# Maximum gap near the Fermi level and change in volume per atom for a set of point defects in crystals that contain magnesium

This table contains 9 point defects in crystals that contain magnesium. Their maximum gap near the Fermi level and change in volume per atom were computed with PBEsol in the unnamed plane-wave code.

```
crystal     crystal structure                      defect  max. gap near the Fermi level (eV)  change in volume (%)
MgO                 rock salt   P-doped, cell of 32 atoms                                 2.9                   7.1
MgGeO3                    R-3   S-doped, cell of 40 atoms                                 3.0                   3.8
Mg2BiAsO6                Cmcm   S-doped, cell of 40 atoms                                 2.6                   3.2
MgCN2                P6_3/mmc  In-doped, cell of 72 atoms                                 2.3                   1.5
Mg2CdSe3                   Cc                    5.56% As                                 1.3                   0.3
Mg3Zn2CdO6               P31m  Li-doped, cell of 36 atoms                                 1.6                  -0.9
Mg2TaN3                  C2/m  Sn-doped, cell of 36 atoms                                 1.4                   1.1
MgAl2O4                spinel                    12.5% Se                                 2.2                  11.5
MgZnGeSnO6                 R3  Cd-doped, cell of 40 atoms                                 2.2                   2.1
```

As a rule, crystals whose change in volume per atom is larger also have a larger maximum gap near the Fermi level. The tendency is not followed by MgAl2O4 with 12.5% Se and S-doped Mg2BiAsO6. Although the change in volume per atom of MgAl2O4 with 12.5% Se is larger (11.5 % against 3.2 %), its maximum gap near the Fermi level is smaller than that of S-doped Mg2BiAsO6 (2.2 eV against 2.6 eV).